Table of maximum zone-centre phonon frequency without LO shift, minimum optical phonon frequency, density and volume per atom for crystals of three elements

Calculated values of the maximum zone-centre phonon frequency without LO shift, minimum optical phonon frequency, density and volume per atom for 7 crystals of three elements are collected in the table. The calculations used PBEsol in VASP 6.6.1.

```
crystal,structure,"max. phonon at Γ, no LO shift (cm⁻¹)",min. optical phonon at Γ (cm⁻¹),density (g/cm³),volume per atom (Å³)
YZrHf2,Pmm2,175.56,69.7,9.479,23.52
Bi3Se2S,P-3m1,194.07,54.5,8.688,26.02
Co2PdPt,Pmmm,232.86,96.0,13.601,12.80
Sc2PCl3,P4/mmm,295.99,77.7,2.866,21.94
TiWAs2,Imm2,341.26,139.7,9.853,16.08
VCu3Se4,P-43m,347.39,77.8,5.514,20.98
TiSi2O6,C2,1092.96,75.2,2.502,14.75
```

For the volume per atom, the extremes are Bi3Se2S at 26.02 Å³ and Co2PdPt at 12.80 Å³. In most cases, a crystal with a higher minimum optical phonon frequency has a smaller volume per atom. Against this tendency, VCu3Se4 has a higher minimum optical phonon frequency than TiSi2O6 (77.8 cm⁻¹ against 75.2 cm⁻¹) and still a larger volume per atom (20.98 Å³ against 14.75 Å³).